**Point defects in crystals that contain antimony and their maximum shift of a host atom and maximum gap near the Fermi level**

For 10 point defects in crystals that contain antimony we calculated the maximum shift of a host atom and maximum gap near the Fermi level with PBE in VASP, and the table collects those values.

| crystal | crystal structure | defect | max. shift of a host atom (Å) | max. gap near the Fermi level (eV) |
|---|---|---|---|---|
| KSbP2S7 | C2 | P vacancy, cell of 32 atoms | 2.50 | 1.10 |
| BiSb3Te3S3 | – | Bi-on-Te antisite (site 2 of 3), sheet, cell of 20 atoms | 0.26 | 0.81 |
| Na3SbSe3 | P2_13 | Sb vacancy, cell of 27 atoms | 2.19 | 0.91 |
| Sb2Te2Se | Pm | Se interstitial, cell of 31 atoms | 1.04 | 0.22 |
| AlSb | zinc blende | Al interstitial, cell of 33 atoms | 0.10 | 0.87 |
| Ti2Pb4Sb2O13 | Imm2 | O vacancy (site 5 of 7), cell of 41 atoms | 0.36 | 0.98 |
| Sb4Te3S3 | – | Sb vacancy (next to 4 S and 2 Te), sheet, cell of 19 atoms | 0.69 | 0.53 |
| Sb2Se3 | – | Se vacancy (site 2 of 3), sheet, cell of 29 atoms | 0.32 | 0.57 |
| Sb2As2Te5Se | Cm | As vacancy (next to 6 Te), cell of 29 atoms | 0.38 | 0.30 |
| LiSn2SbO6 | R3 | Sn vacancy (site 2 of 2), cell of 29 atoms | 0.90 | 0.59 |

For maximum gap near the Fermi level, the two ends are the P vacancy in KSbP2S7 at 1.10 eV and the Se interstitial in Sb2Te2Se at 0.22 eV. For maximum gap near the Fermi level and maximum shift of a host atom, there's no clear pattern across the table. Take the 4 crystals that contain tellurium. Their mean maximum gap near the Fermi level is 0.47 eV. For the remaining crystals it's 0.84 eV.